For 7 films with (110) faces, density of states near the Fermi level, surface energy, mean nearest-neighbour distance and work function were calculated with PBE using VASP. The results are given below.

```
crystal        crystal structure    film  DOS within 0.2 eV of the Fermi level (states/eV per atom)  surface energy (J/m²)  mean nearest-neighbour distance (Å)  work function (eV)
Ti3Co2Mo(110)               Fmm2   6.4 Å                                                        1.3                    2.3                                 2.42               4.178
Nb3ZnNi(110)                I4mm   4.7 Å                                                        1.1                    1.8                                 2.56               4.439
ZnFeCo2(110)              P4/mmm   4.0 Å                                                        0.9                    1.8                                 2.41               4.460
AlFeCo2(110)              P4/mmm   6.1 Å                                                        0.7                    2.2                                 2.42               4.755
NiPtSi(110)                I-4m2   7.8 Å                                                        0.5                    1.5                                 2.37               4.986
MnSb4(110)                  C2/m  11.8 Å                                                        0.5                    0.7                                 2.68               4.634
LiMg2Ag(110)             Heusler   9.4 Å                                                        0.4                    0.8                                 2.84               3.872
```

Where the surface energy is higher, the density of states near the Fermi level is usually higher too. Compared with Nb3ZnNi(110), AlFeCo2(110) has a higher surface energy (2.2 J/m² against 1.8 J/m²) but a lower density of states near the Fermi level (0.7 states/eV per atom against 1.1 states/eV per atom), contrary to the tendency. The mean density of states near the Fermi level is 1.0 states/eV per atom among the 3 crystals that contain cobalt and 0.6 states/eV per atom among the rest.